Table of density and volume per atom for crystals of space group P4_2/mnm

Calculations with LDA in VASP 6.6.1 supplied the density and volume per atom shown below for 8 crystals of space group P4_2/mnm.

| crystal | density (g/cm³) | volume per atom (Å³) |
|---|---|---|
| Ga3Ir | 9.79 | 17.0 |
| Zn3Ir | 9.54 | 16.9 |
| MgC2 | 2.20 | 12.2 |
| ZnO | 5.67 | 11.9 |
| TaO2 | 10.29 | 11.4 |
| WO2 | 11.04 | 10.8 |
| TiO2 | 4.38 | 10.1 |
| BN | 3.42 | 6.0 |

- Of the crystals listed, WO2 has the highest density, at 11.04 g/cm³, and MgC2 the lowest, at 2.20 g/cm³.
- The values give no sign of a systematic link between the volume per atom and the density.
- The relation used throughout is that density equals mean atomic mass divided by volume per atom. For mass in u and volume in Å³, multiplication by 1.6605 yields g/cm³.

Volumes calculated with LDA are usually a little smaller than measured ones, which makes the densities slightly too high.